## Work function and density of states near the Fermi level for a set of films that contain arsenic

Below are calculated values of the work function and density of states near the Fermi level for 10 films that contain arsenic. The method is LDA, and the program is CP2K. All structures had first been relaxed with PBEsol.

| crystal | crystal structure | film | work function (eV) | DOS within 0.2 eV of the Fermi level (states/eV per atom) |
|---|---|---|---|---|
| NiAs(010) | Cmc2_1 | 10.8 Å | 4.96 | 0.54 |
| NiAs2(010) | Pnnm | 11.5 Å | 4.91 | 0.49 |
| Ni4BiAs3(100) | Imm2 | 7.3 Å | 4.87 | 0.55 |
| TiAs2(010) | Pnnm | 16.4 Å | 4.85 | 0.49 |
| Cr2SbAs(100) | Pmn2_1 | 7.3 Å | 4.65 | 0.70 |
| GaIn2AsN2(010) | Imm2 | 7.5 Å | 4.47 | 0.17 |
| ZrAs(11-20) | P6_3/mmc | 7.6 Å | 4.34 | 0.58 |
| Y2Al3As2(001) | C2/m | 14.0 Å | 3.89 | 0.34 |
| La5As4P(100) | Immm | 6.5 Å | 3.46 | 0.52 |
| MnCrAs2(010) | Pmc2_1 | 18.2 Å | 3.34 | 0.68 |

No clear link between the density of states near the Fermi level and the work function can be seen here.